This table gives calculated values of the mean nearest-neighbour distance and density of states near the Fermi level for 9 films with (11-20) faces, with every calculation done in the unnamed plane-wave code at the PBEsol level.

| crystal | crystal structure | film | mean nearest-neighbour distance (Å) | DOS within 0.2 eV of the Fermi level (states/eV per atom) |
|---|---|---|---|---|
| MoN(11-20) | WC type | 7.1 Å | 2.10 | 0.7 |
| Re3N(11-20) | P-6m2 | 5.6 Å | 2.14 | 0.6 |
| InCuO2(11-20) | P3m1 | 8.6 Å | 1.97 | 0.6 |
| Mg2Hf3B10(11-20) | – | 8 Å, Mg at the surface | 1.95 | 0.2 |
| La2Al2I(11-20) | P6_3/mmc | 8.7 Å | 2.95 | 0.8 |
| TaSi3Ge2C2(11-20) | P3m1 | 8.4 Å | 2.03 | 0.3 |
| HfTiCN(11-20) | R3m | 7.8 Å | 2.09 | 0.3 |
| InCo3Ni3Pd2(11-20) | – | 8 Å, In at the surface | 2.40 | 1.2 |
| Si13Ge2C5(11-20) | – | 8 Å, Ge at the surface | 2.00 | 0.3 |

The density of states near the Fermi level and the mean nearest-neighbour distance appear to be linked, since a higher density of states near the Fermi level generally comes with a larger mean nearest-neighbour distance in this set. One exception can be seen when comparing InCuO2(11-20) with HfTiCN(11-20). Although InCuO2(11-20) has the higher density of states near the Fermi level (0.6 states/eV per atom against 0.3 states/eV per atom), its mean nearest-neighbour distance of 1.97 Å is smaller than that of HfTiCN(11-20), which is 2.09 Å. Of all the crystals in the table, InCo3Ni3Pd2(11-20) has the highest density of states near the Fermi level at 1.2 states/eV per atom, while Mg2Hf3B10(11-20) has the lowest density of states near the Fermi level at 0.2 states/eV per atom. The mean density of states near the Fermi level of the other crystals is 0.7 states/eV per atom, while the 3 that contain carbon reach a mean of 0.3 states/eV per atom.